In the following table I have gathered the minimum direct gap and effective electron mass of 12 crystals that contain lead, which were obtained from PBEsol calculations carried out in GPAW 26.7.0. Before these calculations, the structures of the crystals had been relaxed with a different method, PBE. The mean atomic mass in the table is not a result of the calculations, since it follows directly from the chemical formula.

| crystal | mean atomic mass (u) | minimum direct gap (eV) | electron mass (mₑ) |
|---|---|---|---|
| GePb2SeS2 (P3m1) | 105.02 | 0.4 | 0.211 |
| Ca2SnPbO6 (Pmm2) | 50.21 | 0.7 | 0.155 |
| Si2PbN4 (I-42d) | 45.63 | 1.0 | 0.272 |
| Zn3PbTe4 (P3m1) | 114.22 | 1.1 | 0.519 |
| SiPbC2 (P-4m2) | 64.83 | 1.1 | 0.327 |
| SnPbO3 (cubic perovskite) | 74.78 | 2.0 | 0.222 |
| Ca2ZrPbO6 (P4/mmm) | 47.46 | 2.1 | 0.315 |
| LiPb2IO6 (Fm-3m) | 64.42 | 2.2 | 0.850 |
| CsPbI2Cl (Pmmm) | 125.87 | 2.3 | 0.750 |
| Pb2B2O5 (P-1) | 57.34 | 2.8 | 0.684 |
| CdPbF4 (P4/mmm) | 65.93 | 3.4 | 0.482 |
| PbSO4 (Pmn2_1) | 50.54 | 3.9 | 0.760 |

The effective electron mass and the minimum direct gap appear to be linked, since a larger effective electron mass generally comes with a larger minimum direct gap in this set. When LiPb2IO6 and CdPbF4 are compared, the tendency is reversed: LiPb2IO6 has the larger effective electron mass, 0.850 mₑ against 0.482 mₑ, yet its minimum direct gap is smaller, 2.2 eV against 3.4 eV. Of all the crystals in the table, LiPb2IO6 has the largest effective electron mass at 0.850 mₑ, while Ca2SnPbO6 has the smallest effective electron mass at 0.155 mₑ.